### Point defects in crystals that contain germanium: calculated change in volume per atom, distance to the site's neighbours, maximum atomic spin moment and substitution energy

For 9 point defects in crystals that contain germanium, the change in volume per atom, distance to the site's neighbours, maximum atomic spin moment and substitution energy given below were calculated with LDA using VASP 6.6.1.

| crystal | crystal structure | defect | change in volume (%) | mean distance to neighbours (Å) | max. spin moment of an atom (μB) | substitution energy (eV) |
|---|---|---|---|---|---|---|
| Si2GeO6 | C2 | In-doped, cell of 36 atoms | 2.9 | 1.9973 | 0.117 | 3.74 |
| GeC7 | P-43m | Ca-doped, cell of 64 atoms | 1.1 | 2.0171 | 0.296 | 8.35 |
| Si5GeN8 | Pm | C-doped, cell of 42 atoms | 1.0 | 1.8027 | 0.339 | 4.31 |
| MgGeN2 | Pna2_1 | Cu-doped, cell of 32 atoms | -0.7 | 2.0261 | 0.453 | 3.94 |
| Zn2GeSnO6 | R3 | Au-doped, cell of 40 atoms | 2.3 | 2.1337 | 0.491 | 5.07 |
| Mg2SiGeO6 | R3 | Cu-doped, cell of 40 atoms | 0.1 | 2.0893 | 0.610 | 5.55 |
| Ge3N4 | Fd-3m | V-doped, cell of 28 atoms | 0.5 | 1.8715 | 0.767 | -0.52 |
| Ge5Sn | P3m1 | Mn-doped, cell of 24 atoms | -3.3 | 2.3555 | 2.852 | 1.71 |
| GeFe2O4 | spinel | Al-doped, cell of 28 atoms | -0.8 | 1.7699 | 3.596 | -3.62 |

The change in volume per atom and the maximum atomic spin moment tend to move in opposite directions: a larger change in volume per atom usually means a smaller maximum atomic spin moment. For Au-doped Zn2GeSnO6 and C-doped Si5GeN8, the change in volume per atom is 2.3 % and 1.0 %, and the maximum atomic spin moment is 0.491 μB and 0.339 μB. Here the crystal with the larger change in volume per atom has the larger maximum atomic spin moment, against the tendency.